The table gives calculated values for 8 crystals of space group I4/mmm that contain nitrogen. It shows the lattice parameter a and formation energy. We used LDA in CP2K for all of them.

| crystal | a (Å) | formation energy (eV/atom) |
|---|---|---|
| YSc2N3 | 3.245 | −2.259 |
| Sc2AlN3 | 3.070 | −2.047 |
| Sc2GaN3 | 3.098 | −1.672 |
| Sc2InN3 | 3.178 | −1.567 |
| Y2InN3 | 3.378 | −1.442 |
| Ca2ZnN2 | 3.516 | −1.000 |
| Al2InN3 | 3.035 | −0.878 |
| Ga2InN3 | 3.105 | −0.160 |

- The lattice parameter a is largest for Ca2ZnN2, at 3.516 Å. It is smallest for Al2InN3, at 3.035 Å.
- The lattice parameter a does not tell us much about the formation energy in this table. There is no clear pattern.
- A similar lattice parameter a does not mean a similar formation energy. Sc2GaN3 and Ga2InN3 have 3.098 Å and 3.105 Å for lattice parameter a. For formation energy they have −1.672 eV/atom and −0.160 eV/atom.